Calculated density of states near the Fermi level and work function of films with (010) faces

What follows is a table of density of states near the Fermi level and work function for 9 films with (010) faces, computed with SIESTA at the PBEsol level. The geometries come from an earlier relaxation with PBE and were kept as they were for the present calculations.

| crystal | crystal structure | film | DOS within 0.2 eV of the Fermi level (states/eV per atom) | work function (eV) |
|---|---|---|---|---|
| Hf2Nb3(010) | Fmmm | 9.8 Å | 1.480 | 3.86 |
| NbW(010) | Cmme | 6.9 Å | 0.990 | 4.45 |
| WMo(010) | Cmmm | 6.7 Å | 0.901 | 4.60 |
| BaPd2BiSb(010) | Pmm2 | 7.3 Å | 0.816 | 3.48 |
| Mo2C(010) | Pbcn | 6.1 Å | 0.772 | 3.92 |
| Ni2SiGe(010) | Pmc2_1 | 5.7 Å | 0.656 | 4.23 |
| W2MoSi3Ge3(010) | Cm | 9.3 Å | 0.594 | 4.37 |
| TiW5(010) | Cmmm | 20.2 Å | 0.581 | 4.71 |
| Ru2AsP(010) | Pmc2_1 | 19.5 Å | 0.541 | 4.07 |

Among the crystals listed, the highest density of states near the Fermi level belongs to Hf2Nb3(010) (1.480 states/eV per atom) and the lowest density of states near the Fermi level to Ru2AsP(010) (0.541 states/eV per atom). In this table, the density of states near the Fermi level and the work function show no clear relation to each other.